The table lists ionisation energy, band gap and electron affinity for 19 films with (11-20) faces, calculated with revPBE in SIESTA. All geometries come from a prior relaxation with PBE.

```
crystal            crystal structure             film  ionisation energy (eV)  band gap (eV)  electron affinity (eV)
Al4SbAsP2(11-20)                 R3m            8.1 Å                    4.93          0.954                   3.975
Li2TaNbO6(11-20)                 R-3            7.8 Å                    6.62          2.661                   3.956
Al2Ga3P5(11-20)                  R3m            7.8 Å                    5.32          1.388                   3.930
AlGaIn2Sb4(11-20)                R3m           11.4 Å                    4.41          0.691                   3.721
Ga3Sb2As(11-20)                 P3m1            4.3 Å                    4.78          1.268                   3.517
Ga2SbAs(11-20)                   R3m            4.2 Å                    4.83          1.377                   3.456
AlGa2Sb2As(11-20)               P3m1            4.3 Å                    4.86          1.474                   3.384
Al4InSb5(11-20)                  R3m            4.5 Å                    4.85          1.485                   3.360
CaAl2SiPb(11-20)                P3m1            4.3 Å                    3.88          0.748                   3.135
LiTaO3(11-20)                    R3c           10.4 Å                    6.37          3.466                   2.901
Sc2SeC(11-20)                   R-3m            7.0 Å                    3.67          0.775                   2.897
SiGe3(11-20)                    P3m1  6.0 Å, H-capped                    4.96          2.087                   2.869
BaCd2BiSb(11-20)                P3m1            9.9 Å                    3.39          0.610                   2.778
LiAlO2(11-20)                   R-3m            5.7 Å                    5.86          3.631                   2.226
YScInN3(11-20)                  P3m1           10.1 Å                    3.22          1.070                   2.147
BaCaGa4P4(11-20)               P-3m1            3.9 Å                    2.92          0.803                   2.122
NaNbO2(11-20)               P6_3/mmc            7.4 Å                    1.94          0.152                   1.793
CsRbI2(11-20)                   R-3m           13.5 Å                    4.67          3.711                   0.955
LaLuO3(11-20)                   P3m1            3.8 Å                    4.13          3.375                   0.757
```

Li2TaNbO6(11-20) has the highest ionisation energy in the table, 6.62 eV, and NaNbO2(11-20) the lowest, 1.94 eV. A higher ionisation energy tends to go with a larger band gap in this set. Compare Al4SbAsP2(11-20) with LaLuO3(11-20): ionisation energy 4.93 eV and 4.13 eV, band gap 0.954 eV and 3.375 eV. Here the higher ionisation energy comes with the smaller band gap. Averaged over the 3 crystals that contain lithium, the ionisation energy is 6.28 eV. The remaining entries average 4.17 eV.